### Crystals of space group P-6m2: calculated formation energy, Fermi velocity, degree of spin polarisation near the Fermi level and mean nearest-neighbour distance

Calculated with PBE in Quantum ESPRESSO 7.5, the formation energy, Fermi velocity, degree of spin polarisation near the Fermi level and mean nearest-neighbour distance of 15 crystals of space group P-6m2 are collected in the table below.

```
crystal,formation energy (eV/atom),mean Fermi velocity (×10⁵ m/s),degree of spin polarisation (%),mean nearest-neighbour distance (Å)
Mn2CdSb,0.31,3.22,41,2.76
CoAg3,0.26,4.20,61,2.77
TiCo2Ag,0.20,3.12,12,2.55
TiPbN2,0.18,2.90,46,2.23
Mn2PbSb,0.18,5.03,11,2.78
CoNiRu2,0.15,3.31,13,2.55
AlCo2Ag,0.13,2.02,63,2.54
Co3Pd,0.08,2.90,71,2.50
Co3Cu,0.07,2.75,69,2.47
Ni2CuPt,0.05,2.44,71,2.56
Fe2CoNi,0.05,2.32,68,2.50
CoNi2Cu,0.02,2.88,71,2.47
FeNi2Pt,-0.02,2.96,65,2.52
AlCo3,-0.08,2.92,42,2.47
Cr2TeSe,-0.14,3.28,57,2.75
```

For TiPbN2 and CoNi2Cu, Fermi velocity is almost identical at 2.90 ×10⁵ m/s and 2.88 ×10⁵ m/s, whereas degree of spin polarisation near the Fermi level differs clearly, at 46 % and 71 %. Where Fermi velocity is higher, degree of spin polarisation near the Fermi level is usually lower. One exception: Co3Pd has the higher Fermi velocity (2.90 ×10⁵ m/s against 2.02 ×10⁵ m/s for AlCo2Ag), yet its degree of spin polarisation near the Fermi level (71 %) is higher than that of AlCo2Ag (63 %). Comparing CoAg3 with TiCo2Ag gives another exception. The Fermi velocity is higher for CoAg3 (4.20 ×10⁵ m/s, compared with 3.12 ×10⁵ m/s for TiCo2Ag), yet the degree of spin polarisation near the Fermi level of CoAg3 is higher (61 %, compared with 12 % for TiCo2Ag). Averaged over the 3 crystals that contain copper, the degree of spin polarisation near the Fermi level is 70 %, against 46 % for the rest.